Gallium vacancies and their defect formation energy and maximum atomic spin moment

The table below lists defect formation energy and maximum atomic spin moment for 8 gallium vacancies. All values were calculated with PBEsol in VASP 6.6.1.

```
crystal	crystal structure	defect	defect formation energy (eV)	max. spin moment of an atom (μB)
GaAlP2	R3m	Ga vacancy, +4.5% biaxial strain in the (0001) plane, cell of 27 atoms	4.621	0.253
GaInN2	Cm	Ga vacancy (site 1 of 3), cell of 35 atoms	7.419	0.431
AlGa3O6	Cm	Ga vacancy (site 3 of 3), cell of 29 atoms	9.544	0.564
Ga2SeS	–	Ga vacancy (next to 1 Ga and 3 Se), sheet, cell of 35 atoms	2.307	0.185
GaIn5SbAs5	P3m1	Ga vacancy, cell of 47 atoms	2.850	0.068
ScAl3Ga2N6	Cm	Ga vacancy (site 1 of 2), cell of 35 atoms	7.574	0.428
GaAlN2	Cm	Ga vacancy (site 2 of 3), cell of 23 atoms	7.672	0.439
Al3Ga4As7	R3m	Ga vacancy (site 3 of 4), cell of 41 atoms	3.360	0.117
```

Crystals with a higher defect formation energy mostly have a larger maximum atomic spin moment as well. It is a tendency, not a strict rule. Compare the Ga vacancy in GaIn5SbAs5 with the Ga vacancy in Ga2SeS. The Ga vacancy in GaIn5SbAs5 has the higher defect formation energy of the two, 2.850 eV against 2.307 eV. Its maximum atomic spin moment is still smaller, 0.068 μB against 0.185 μB. 3 crystals in the table contain nitrogen. Their mean maximum atomic spin moment is 0.433 μB, against 0.237 μB for the others. The maximum atomic spin moment ranges from 0.068 μB for the Ga vacancy in GaIn5SbAs5 to 0.564 μB for the Ga vacancy in AlGa3O6.

The defect energies refer to exchange of atoms with the pure elements. The defects themselves are neutral.